For 13 crystals that contain boron, the table gives the minimum direct gaps that VASP yields at the G0W0@PBE level. The structures come from a prior relaxation with PBEsol. The column for mean atomic mass follows directly from each formula and involves no calculation of the crystal.

| crystal | structure | minimum direct gap (eV) | mean atomic mass (u) |
|---|---|---|---|
| ScAlB2N4 | P-42m | 3.8 | 18.7 |
| Al2B2PN3 | Pm | 2.7 | 18.6 |
| B2BiAs | P-4m2 | 1.2 | 76.4 |
| VCd2BO6 | R3 | 4.3 | 38.3 |
| GaInBN3 | Cm | 2.2 | 39.6 |
| ScBN2 | P-4m2 | 1.8 | 20.9 |
| AlB3N4 | P-43m | 5.1 | 14.4 |
| AlB2As3 | I-4m2 | 1.4 | 45.6 |
| B3AsN2 | I-4m2 | 1.9 | 22.6 |
| NaBH4 | P4_2/nmc | 9.2 | 6.3 |
| GaBP2 | P3m1 | 1.8 | 35.6 |
| AlGaBAs3 | P3m1 | 0.9 | 55.4 |
| ScAlB2N4 | Pm | 3.7 | 18.7 |

- A larger minimum direct gap tends to go with a lower mean atomic mass in this set.
- VCd2BO6 and Al2B2PN3 run against this tendency: VCd2BO6 has the larger minimum direct gap of the two (4.3 eV against 2.7 eV), yet its mean atomic mass, 38.3 u, is higher than that of Al2B2PN3, 18.6 u.
- The mean minimum direct gap reaches 1.3 eV among the 4 crystals that contain arsenic and 3.8 eV among the rest.